Calculated density of states near the Fermi level and lattice parameter a for a set of crystals of space group Fm-3m that contain oxygen

We report the density of states near the Fermi level and lattice parameter a of 19 crystals of space group Fm-3m that contain oxygen. All values were obtained from r2SCAN calculations performed with VASP.

```
crystal,DOS within 0.2 eV of the Fermi level (states/eV per atom),a (Å)
CoWPb2O6,0.47,7.960
Sr2TiMoO6,0.33,7.891
CoPb2TeO6,0.60,7.960
KBaV2O6,0.23,7.721
Sr2PdWO6,0.30,8.114
Sr2TaSnO6,0.19,8.309
Sr2FeBiO6,0.07,8.119
Ba2FePbO6,0.13,8.223
ZrNbPb2O6,0.39,8.221
KBaTa2O6,0.17,8.094
KLaTa2O6,0.29,8.050
SrCaNb2O6,0.24,8.036
Sr2CuWO6,0.20,7.928
Ba2TiTaO6,0.23,8.108
Ba2NbRuO6,0.32,8.135
Ba2TiMoO6,0.35,8.041
La2TiVO6,0.22,7.857
Sr2LaHfO6,0.71,8.662
Sr2NbPbO6,0.18,8.444
```

The lattice parameter a and the density of states near the Fermi level do not appear to be correlated in any systematic way for these crystals.